Below are formation energy, density and volume per atom of 7 crystals of space group Cmmm. We calculated them with VASP 6.6.1 at the r2SCAN+rVV10 level.

```
crystal    formation energy (eV/atom)  density (g/cm³)  volume per atom (Å³)
Nb3Au                           -0.11           11.088                17.809
NbAg                             0.27            9.658                17.259
Nb3Pd                           -0.17            9.293                17.205
NbW                             -0.02           13.752                16.709
Nb3Cu                            0.04            8.555                16.609
HfTiSi2                         -0.48            7.394                15.862
BaSrHf2O6                       -3.80            8.036                14.008
```

- Crystals with a larger volume per atom mostly have a higher density as well.
- Compare NbAg (volume per atom 17.259 Å³, density 9.658 g/cm³) with NbW (volume per atom 16.709 Å³, density 13.752 g/cm³). Here the crystal with the larger volume per atom has the lower density.
- We compute density from two numbers: the mean atomic mass and the volume per atom. Divide the first by the second. For mass in u and volume in Å³, the factor 1.6605 converts the result to g/cm³.
- Of all entries, Nb3Au has the largest volume per atom, 17.809 Å³. BaSrHf2O6 has the smallest one, 14.008 Å³.